Outward shift of the neighbours and density of states near the Fermi level of point defects in crystals that contain aluminium: calculated values

Each row of the table is one of 16 point defects in crystals that contain aluminium. The columns give outward shift of the neighbours and density of states near the Fermi level, calculated with r2SCAN and the program VASP.

```
crystal,crystal structure,defect,mean outward shift of neighbours (Å),DOS within 0.4 eV of the Fermi level (states/eV per atom)
Nb3Al,Pm-3n,"Al vacancy, cell of 31 atoms",0.013,1.2
Zr6AlSn,Pm-3,"Zr vacancy, cell of 31 atoms",-0.006,1.1
TiAl3,C2/m,"Al vacancy (next to 12 Al), cell of 23 atoms",-0.021,0.6
Mo2AlN,P6_3/mmc,"Al-on-Mo antisite, cell of 32 atoms",0.008,0.5
NbAlCuRu,Pmmm,"Cu vacancy, cell of 31 atoms",-0.052,0.5
Al3Ni,Pmmm,"Ni-on-Al antisite (next to 10 Al and 2 Ni), cell of 32 atoms",-0.058,0.4
Al4CuRu,P4/mmm,"Al vacancy, cell of 23 atoms",-0.065,0.3
TaNb2Al9,Immm,"Al vacancy (site 4 of 4), cell of 35 atoms",-0.022,0.3
HfAl3,I4/mmm,"Hf vacancy, cell of 31 atoms",-0.049,0.3
SrAl4,I4/mmm,"Sr vacancy, cell of 44 atoms",-0.032,0.3
TiTaAl12Mo2,I4/mmm,"Mo vacancy, cell of 31 atoms",-0.030,0.3
NbAl3,I4/mmm,"Al-on-Nb antisite, cell of 36 atoms",0.009,0.2
Al2RhIr,P4/mmm,"Ir vacancy, cell of 31 atoms",-0.121,0.2
Al3Pt2,P-3m1,"Pt vacancy, cell of 44 atoms",-0.013,0.2
AlIn3PN3,P3m1,"P vacancy, cell of 31 atoms",-0.179,0.1
Al4Ga2PN5,P3m1,"P-on-Al antisite (site 4 of 4), cell of 36 atoms",0.113,0.1
```

Of all the crystals, the P-on-Al antisite in Al4Ga2PN5 has the largest outward shift of the neighbours, with 0.113 Å. At the other end stands the P vacancy in AlIn3PN3, with -0.179 Å. Now we compare the outward shift of the neighbours with the density of states near the Fermi level. In this table, no clear relation between them can be seen.